**Calculated band gaps of crystals of two elements**

For 9 crystals of two elements, I calculated the band gaps with PBE+D3 in Quantum ESPRESSO 7.5. The results are in the table below. Before these calculations, the structures were relaxed with PBE. The mean atomic mass in the table is not a result of the calculations. It follows directly from the formula.

```
crystal     structure  band gap (eV)  mean atomic mass (u)
K3P          P6_3/mmc            0.2                  37.1
InP       zinc blende            0.4                  72.9
CdTe         wurtzite            0.6                 120.0
CdS          wurtzite            1.1                  72.2
K2Te     antifluorite            2.1                  68.6
GeO2           P3_221            3.2                  34.9
Al2O3             R3m            4.1                  20.4
MgO         rock salt            4.5                  20.2
MgF2           rutile            6.9                  20.8
```

At 6.9 eV, the band gap of MgF2 is the largest in the table. That of K3P, at 0.2 eV, is the smallest. There is a general tendency for the band gap to be smaller where the mean atomic mass is higher. An exception can be seen in CdTe, whose mean atomic mass (120.0 u) is higher than that of K3P (37.1 u), while its band gap (0.6 eV) is larger than that of K3P (0.2 eV).